## Crystals of space group Pm that contain oxygen, maximum zone-centre phonon frequency without LO shift, lattice parameter c and lattice parameter b

I calculated the maximum zone-centre phonon frequency without LO shift, lattice parameter c and lattice parameter b of 6 crystals of space group Pm that contain oxygen with rigid-ion Morse in LAMMPS 22 Jul 2025, and the table below lists the results. The mean atomic mass is not a result of the calculations. It follows from the formula.

```
crystal    max. phonon at Γ, no LO shift (cm⁻¹)  mean atomic mass (u)   c (Å)  b (Å)
SiGe2SnO8                                   957                    35  8.9268  2.942
ZrSi2GeO8                                   990                    29  8.8931  2.971
TiSi2GeO8                                   979                    25  8.7525  2.864
CaZn3O4                                     693                    38  6.0046  3.331
SiGeSn2O8                                   928                    39  9.0919  3.037
Si2GeSnO8                                   969                    31  8.8341  2.929
```

ZrSi2GeO8 has the highest maximum zone-centre phonon frequency without LO shift in the table (990 cm⁻¹), and CaZn3O4 has the lowest maximum zone-centre phonon frequency without LO shift (693 cm⁻¹). I see a tendency for the maximum zone-centre phonon frequency without LO shift to be lower where the mean atomic mass is higher. Compare ZrSi2GeO8 and TiSi2GeO8. The mean atomic mass of ZrSi2GeO8 is higher (29 u against 25 u), and still its maximum zone-centre phonon frequency without LO shift is higher (990 cm⁻¹ against 979 cm⁻¹).